**Density of states near the Fermi level, density, Fermi velocity and volume per atom of crystals of space group P4/mmm**

The density of states near the Fermi level, density, Fermi velocity and volume per atom shown for the following 10 crystals of space group P4/mmm were obtained by calculation, with PBE as the method and VASP as the code.

| crystal | DOS within 0.2 eV of the Fermi level (states/eV per atom) | density (g/cm³) | mean Fermi velocity (×10⁵ m/s) | volume per atom (Å³) |
|---|---|---|---|---|
| NbCo2Ru | 1.074 | 10.0 | 3.221 | 12.9 |
| PdRu | 1.577 | 11.9 | 3.716 | 14.5 |
| ZrRu2W | 1.002 | 12.0 | 3.374 | 16.5 |
| TiAg3 | 0.853 | 8.8 | 3.628 | 17.5 |
| NbAu | 0.989 | 13.4 | 5.150 | 18.0 |
| YPbPO | 0.198 | 6.8 | 5.432 | 21.0 |
| In2CuSn | 0.446 | 7.6 | 7.990 | 22.6 |
| ZnHgTeS | 0.352 | 7.5 | 7.483 | 23.5 |
| GaInSe2 | 0.425 | 6.0 | 7.586 | 23.8 |
| In2AgSn | 0.441 | 7.8 | 7.915 | 24.4 |

At 24.4 Å³, the volume per atom of In2AgSn is the largest in the set. At the other end is NbCo2Ru, with 12.9 Å³. On the whole, the Fermi velocity and the volume per atom rise together: a higher Fermi velocity mostly goes with a larger volume per atom. Compare In2CuSn with GaInSe2: the Fermi velocity is 7.990 ×10⁵ m/s for In2CuSn and 7.586 ×10⁵ m/s for GaInSe2, so In2CuSn has the higher Fermi velocity. Its volume per atom, however, is smaller, 22.6 Å³ against 23.8 Å³. On average, the volume per atom is 14.6 Å³ for the 3 crystals that contain ruthenium, and 21.5 Å³ for the rest.